Here are the mean nearest-neighbour distance and density of 7 crystals that contain fluorine, as obtained from PET-MAD-S 1.6 calculations with UPET 0.3.1.

```
crystal             mean nearest-neighbour distance (Å)  density (g/cm³)
BaHgF4 (R-3m)                                    2.4436             6.75
LiAg5F6 (P-3m1)                                  2.3606             6.96
Cs2NaBiF6 (P4/mmm)                               2.3953             5.15
Mg4Cl5F3 (P-43m)                                 2.5279             2.70
Ca3BeF8 (Cmmm)                                   2.0652             3.19
CaMgF4 (P4/mmm)                                  2.2142             3.32
Li2SnF6 (P321)                                   1.9610             4.04
```

Mg4Cl5F3 has the largest mean nearest-neighbour distance in the table at 2.5279 Å, and Li2SnF6 the smallest mean nearest-neighbour distance at 1.9610 Å. There is no clear trend between the density and the mean nearest-neighbour distance here.